**Calculated maximum atomic spin moment, defect formation energy, maximum shift of a host atom and maximum gap near the Fermi level for point defects in crystals that contain nitrogen**

What follows is a table of 6 point defects in crystals that contain nitrogen with their maximum atomic spin moment, defect formation energy, maximum shift of a host atom and maximum gap near the Fermi level. None of the values is measured. All were calculated at the PBE level using Quantum ESPRESSO.

```
crystal   crystal structure                                                                 defect  max. spin moment of an atom (μB)  defect formation energy (eV)  max. shift of a host atom (Å)  max. gap near the Fermi level (eV)
AlN             zinc blende                                       N interstitial, cell of 55 atoms                             0.319                         7.779                           0.56                                 1.1
Si3N4                 I-43d                                     Si-on-N antisite, cell of 28 atoms                             0.178                         9.589                           0.33                                 1.8
Ca2NF                  R-3m                                           Ca vacancy, cell of 27 atoms                             0.450                         4.381                           0.30                                 1.9
BN                 wurtzite  B vacancy, +1.5% biaxial strain in the (0001) plane, cell of 47 atoms                             0.362                         7.550                           0.18                                 4.5
Si3Ge3N8                 Cc                              N vacancy (site 4 of 8), cell of 27 atoms                             0.080                         4.066                           0.16                                 1.4
ScAl5N6                  R3                              N vacancy (site 2 of 4), cell of 23 atoms                             0.174                         4.755                           0.12                                 1.4
```

As a rule, though not a strict one, the crystals with a larger maximum shift of a host atom are also those with a higher defect formation energy. The tendency does not always hold. For the N interstitial in AlN the maximum shift of a host atom is 0.56 Å, for the Si-on-N antisite in Si3N4 it is 0.33 Å. The defect formation energy of the N interstitial in AlN is 7.779 eV, which is lower than the 9.589 eV of the Si-on-N antisite in Si3N4. No crystal in the table exceeds the N interstitial in AlN in maximum shift of a host atom, which reaches 0.56 Å there, and none falls below the N vacancy in ScAl5N6, at 0.12 Å. Each defect is neutral, and its energy is for atoms exchanged with the pure elements.